Crystals of three elements compared by band gaps

Using ABINIT at the G0W0@PBE level, the band gaps were obtained for 11 crystals of three elements. They are listed below. The geometries used here come from relaxations with r2SCAN. The mean atomic mass is fixed by the formula and is not an output of the calculations.

| crystal | structure | mean atomic mass (u) | band gap (eV) |
|---|---|---|---|
| Ca2AsI | P3m1 | 70.5 | 2.950 |
| Si3Ge2Sn | P3m1 | 58.0 | 0.610 |
| YTaO4 | Cmmm | 55.6 | 4.277 |
| Sc3C2I | P-3m1 | 47.6 | 0.889 |
| KLi2Sb | Heusler | 43.7 | 2.277 |
| GeSnO4 | Cmmm | 42.6 | 2.565 |
| BaCO3 | R3m | 39.5 | 7.117 |
| VInO4 | Cmmm | 38.3 | 1.486 |
| GaBP2 | P-4m2 | 35.6 | 1.217 |
| ScNbO4 | P-4m2 | 33.6 | 2.901 |
| SiGeO4 | Cmmm | 27.5 | 5.337 |

The band gap ranges from 0.610 eV for Si3Ge2Sn to 7.117 eV for BaCO3. Across this table, the band gap gives no clear guide to the mean atomic mass.